# Calculated densities of states near the Fermi level for crystals that contain carbon

GPAW was used to calculate the densities of states near the Fermi level of 11 crystals that contain carbon with PBE, and the results were entered in the table. Structural relaxation had been carried out earlier with a different method, PBEsol. Mean atomic masses were taken from the composition given by each formula and were not part of the calculated results.

| crystal | structure | DOS within 0.2 eV of the Fermi level (states/eV per atom) | mean atomic mass (u) |
|---|---|---|---|
| SiGePbC | R3m | 0.070 | 80.0 |
| SnC | P3m1 | 0.102 | 65.4 |
| Si3GeSnC3 | P3m1 | 0.143 | 39.0 |
| ZrHfSiC | P4/mmm | 0.186 | 77.5 |
| Si3SnPbC3 | P3m1 | 0.237 | 55.8 |
| Ti2SnCN2 | P3m1 | 0.247 | 42.4 |
| TaWC2 | P4/mmm | 0.397 | 97.2 |
| TaNb2CN2 | P-6m2 | 0.401 | 67.8 |
| VSiC2 | P3m1 | 0.418 | 25.8 |
| Mn6ZnGeC2 | P4/mmm | 0.747 | 49.2 |
| HfTiMoC | P6_3mc | 1.153 | 83.6 |

The density of states near the Fermi level and the mean atomic mass showed no evident connection among these crystals. For the 4 crystals that contain tin, the mean density of states near the Fermi level came to 0.182 states/eV per atom. The remaining crystals averaged 0.482 states/eV per atom. HfTiMoC showed the highest density of states near the Fermi level in the table (1.153 states/eV per atom), while the lowest density of states near the Fermi level, 0.070 states/eV per atom, was found for SiGePbC. Although the density of states near the Fermi level of TaWC2 (0.397 states/eV per atom) was close to that of TaNb2CN2 (0.401 states/eV per atom), the mean atomic mass differed markedly between them, 97.2 u against 67.8 u.